# Results for crystals that contain silicon: mean nearest-neighbour distance, minimum direct gap and density

The mean nearest-neighbour distance, minimum direct gap and density of 16 crystals that contain silicon are listed below. They were computed with GPAW, using LDA. The mean atomic mass depends only on the formula, not on the calculations.

```
crystal                mean nearest-neighbour distance (Å)  minimum direct gap (eV)  density (g/cm³)  mean atomic mass (u)
Si4PbC7 (P-6)                                         1.69                      0.2            4.197                  33.6
SiGe9 (R3m)                                           2.42                      0.2            5.140                  68.2
Si7Sn (P-4m2)                                         2.38                      0.2            3.085                  39.4
Zr3Si5C8 (P-4)                                        1.94                      0.3            4.388                  31.9
SiGe (Imm2)                                           2.37                      0.4            3.994                  50.4
SiGe2 (I4_1/amd)                                      2.39                      0.5            4.490                  57.8
OsSi (P2_13)                                          2.36                      0.6           13.814                 109.2
HfNiSi (half-Heusler)                                 2.46                      1.1            9.615                  88.4
Zr3SiO8 (R-3m)                                        1.88                      3.4            5.905                  35.8
TiSi2O6 (C222)                                        1.64                      4.4            2.379                  22.2
Si3N4 (P6_3/m)                                        1.73                      4.4            3.215                  20.0
SiO2 (Pa-3)                                           1.81                      4.6            4.575                  20.0
Y2Si2O7 (C2/m)                                        1.74                      4.9            4.133                  31.5
HfSi2O6 (C222)                                        1.65                      5.0            3.639                  36.7
ZrSi2O6 (C2)                                          1.66                      5.4            3.048                  27.0
Si2CO6 (C222)                                         1.47                      5.9            2.640                  18.2
```

The 7 crystals that contain oxygen have a mean minimum direct gap of 4.8 eV. For the others, the mean is 0.9 eV. Most crystals with a larger minimum direct gap have a smaller mean nearest-neighbour distance. The rule is not strict. HfNiSi and Si4PbC7 go against this tendency. The minimum direct gap of HfNiSi is larger, 1.1 eV against 0.2 eV. Yet its mean nearest-neighbour distance is larger, 2.46 Å against 1.69 Å.